Density and volume per atom of crystals of space group I-4m2

In this exercise we look at 17 crystals of space group I-4m2. Their density and volume per atom were calculated with PBE, using VASP, and are listed in the table.

```
crystal       density (g/cm³)  volume per atom (Å³)
GeBi2Te4                6.944                  34.2
Al2GaP3                 2.873                  20.9
HgPb4S5                 5.726                  34.5
GaIn2N3                 6.490                  14.6
Ga2InAs3                5.167                  25.7
Hf4C2N                 12.787                  14.0
AlB2N3                  3.393                   7.4
B3AsN2                  4.525                   8.3
AlGa2Bi2N               6.733                  24.6
HfTiSe4                 5.954                  25.2
La2ZnMo3O10             6.264                  13.1
AlGa2SbAs2              4.725                  25.7
ScAl2Ga4AsN8            4.750                  12.3
Ga2TlSb3                5.977                  32.8
In5As4P                 5.185                  29.0
GaInGeSe4               5.673                  24.0
Sn2CO2                  6.194                  15.1
```

For these crystals, the density does not follow the volume per atom in any clear way. To get the density in g/cm³, divide the mean atomic mass in u by the volume per atom in Å³ and multiply by 1.6605. The density ranges from 2.873 g/cm³ for Al2GaP3 to 12.787 g/cm³ for Hf4C2N. Averaged over the 5 crystals that contain aluminium, the density is 4.495 g/cm³, compared with 6.407 g/cm³ for the rest. With PBE, volumes usually come out slightly larger than measured, which makes the densities slightly too low. Keep in mind that some of these crystals exist only on paper. Whether each of them can be made is not something these calculations tell us.